### Values of band gaps in crystals of space group P3m1 that contain selenium

This entry gives the calculated band gaps for 6 crystals of space group P3m1 that contain selenium, obtained with HSE06 in VASP. The crystal structures come from an earlier relaxation with a different method, rVV10. The calculations do not produce the mean atomic mass. The formula alone determines it.

```json
[
  {"crystal": "ScGeSnSbSeS4", "mean atomic mass (u)": 62.8, "band gap (eV)": 1.1},
  {"crystal": "Sc2Ge2SeS4", "mean atomic mass (u)": 49.2, "band gap (eV)": 1.4},
  {"crystal": "Sc2Ge2Se2S3", "mean atomic mass (u)": 54.4, "band gap (eV)": 1.4},
  {"crystal": "ScSn2SbSe5", "mean atomic mass (u)": 88.8, "band gap (eV)": 0.7},
  {"crystal": "ScGeSnSbSe2S3", "mean atomic mass (u)": 68.0, "band gap (eV)": 0.9},
  {"crystal": "GaGe2BiSe5", "mean atomic mass (u)": 91.0, "band gap (eV)": 0.6}
]
```

The table shows a tendency for the mean atomic mass to be lower when the band gap is larger.